Crystals of the Cu3Au type: lattice parameter a and density

The lattice parameter a and density given here for 11 crystals of the Cu3Au type are computed values. They come from PET-OMAD-S calculations carried out with UPET. The column for mean atomic mass needs no calculation. The formula of each crystal determines it.

```
crystal  mean atomic mass (u)   a (Å)  density (g/cm³)
V3Cu                       54  3.6883            7.161
V3Ag                       65  3.8179            7.779
V3Au                       87  3.8181           10.435
HfRu3                     120  3.8996           13.489
Ta3Hg                     186  4.1430           17.360
HfTi3                      81  4.1497            7.485
ZrTi3                      59  4.1641            5.400
Al3In                      49  4.2076            4.364
Zr3Ti                      80  4.3708            6.394
Ca3La                      65  5.4037            2.727
Ba3Ca                     113  5.9958            3.483
```

The lattice parameter a generally decreases with increasing density. This holds for most, though not necessarily all, of the crystals. Compare Ta3Hg with V3Cu. The density is 17.360 g/cm³ for Ta3Hg and 7.161 g/cm³ for V3Cu. The lattice parameter a, however, is 4.1430 Å for Ta3Hg and 3.6883 Å for V3Cu, so that of Ta3Hg is larger.

Another exception is found for HfRu3 and V3Ag. The density of HfRu3 is higher, at 13.489 g/cm³ compared with 7.779 g/cm³ for V3Ag. Yet the lattice parameter a of HfRu3 is larger, at 3.8996 Å compared with 3.8179 Å. The 3 crystals that contain vanadium have a mean lattice parameter a of 3.7748 Å. For the others, the mean is 4.5418 Å.